Band gap on the k-point mesh and net spin moment per atom computed for crystals of space group C2/m that contain fluorine

VASP 6.6.1 was used to calculate the band gap on the k-point mesh and net spin moment per atom of 18 crystals of space group C2/m that contain fluorine with r2SCAN, and the results were entered in the table. Structural relaxation had been carried out earlier with a different method, PBE+U. Zero stands for any gap under 0.1 eV.

\begin{tabular}{lrr}
\hline
crystal & gap on the k-point mesh (eV) & net moment per atom (μB) \\
\hline
Mn4Pb2O9F2 & 0.00 & 0.71 \\
Mn4Sn2O9F2 & 0.00 & 0.71 \\
Mn2Sn4O9F2 & 1.16 & 0.59 \\
RbKMnF5 & 0.00 & 0.50 \\
SrV2F8 & 1.39 & 0.36 \\
Ni4Pb2O9F2 & 0.00 & 0.34 \\
Cs2LiFe3F12 & 1.80 & 0.28 \\
Hf2FeAgF11 & 1.10 & 0.27 \\
Cs2TiCo3F12 & 0.86 & 0.16 \\
Hf2NiAgF11 & 1.97 & 0.13 \\
NaTi2NiF11 & 2.66 & 0.13 \\
Rb2V3AgF12 & 0.81 & 0.11 \\
Sr2Mn3F10 & 3.00 & 0.00 \\
Sr2Zn2CoF10 & 2.05 & 0.00 \\
Ba2Mg2CoF10 & 2.03 & 0.00 \\
Na2NiF5 & 1.07 & 0.00 \\
K2Fe2O3F2 & 2.25 & 0.00 \\
Sr2MgMn2F10 & 3.19 & 0.00 \\
\hline
\end{tabular}

For the 5 crystals that contain oxygen, the mean net spin moment per atom came to 0.47 μB. The remaining crystals averaged 0.15 μB. The crystals with the larger band gap on the k-point mesh generally had the smaller net spin moment per atom. The tendency did not hold for SrV2F8 and Rb2V3AgF12. With a larger band gap on the k-point mesh (1.39 eV against 0.81 eV), SrV2F8 nevertheless had the larger net spin moment per atom of the two (0.36 μB against 0.11 μB).